For 12 crystals that contain germanium we calculated the bulk modulus, transverse speed of sound and volume per atom with MACE-MPA-0, using MACE, and the results are collected in the following table.

```
crystal,bulk modulus (GPa),transverse speed of sound (km/s),volume per atom (Å³)
Ge7Sn5 (C2),39,1.65,25.75
HfPtGe (half-Heusler),164,2.04,19.56
AlFe6Ge2 (P-62m),151,2.16,12.53
ZrTi2MoGe4 (C2/m),116,2.58,17.66
CoMoGe (P-62m),217,2.73,13.25
ZnCdGe4O10 (Amm2),136,3.04,11.81
Ni3RuSi2Ge2 (Pm),154,3.07,13.34
Mo3SiGe5 (C2),186,3.66,15.09
W3Si4Ge2 (Fmm2),255,4.01,14.06
GeB4 (R-3m),166,4.10,9.57
Zn4Si3GeO12 (R3),211,4.54,9.04
Sr2SiGeO6 (Fm-3m),172,4.69,10.72
```

Sr2SiGeO6 has the highest transverse speed of sound here, 4.69 km/s, while Ge7Sn5 has the lowest transverse speed of sound, 1.65 km/s. Crystals with a larger volume per atom mostly have a lower transverse speed of sound.

The tendency does not hold everywhere. Compare Mo3SiGe5 and AlFe6Ge2: the volume per atom is 15.09 Å³ for Mo3SiGe5 and 12.53 Å³ for AlFe6Ge2, while the transverse speed of sound is 3.66 km/s for Mo3SiGe5 and 2.16 km/s for AlFe6Ge2, so the transverse speed of sound of Mo3SiGe5 is higher. If we split the table, the 5 crystals that contain silicon come to a mean transverse speed of sound of 3.99 km/s, compared with 2.61 km/s for the others.

It is worth keeping in mind that such calculations cannot tell us whether each of these crystals can be made, and a few exist only on paper.